Fermi velocity and formation energy for crystals that contain hafnium

Calculations with PBEsol in ABINIT 10.8.3 gave the Fermi velocity and formation energy shown here. The set covers 8 crystals that contain hafnium.

```
crystal           mean Fermi velocity (×10⁵ m/s)  formation energy (eV/atom)
HfWN2 (P-6m2)                              2.756                      -1.097
HfWCN (R3m)                                6.688                      -0.807
HfNbN2 (P-6m2)                             4.699                      -1.604
HfSi2 (fluorite)                           4.619                       0.205
HfWSi (P3m1)                               3.539                       0.017
HfCrN2 (P3m1)                              3.777                      -0.955
HfWN2 (P3m1)                               2.315                      -0.773
HfVN2 (P-6m2)                              3.924                      -1.410
```

The formation energy gives no useful guide to the Fermi velocity for these crystals.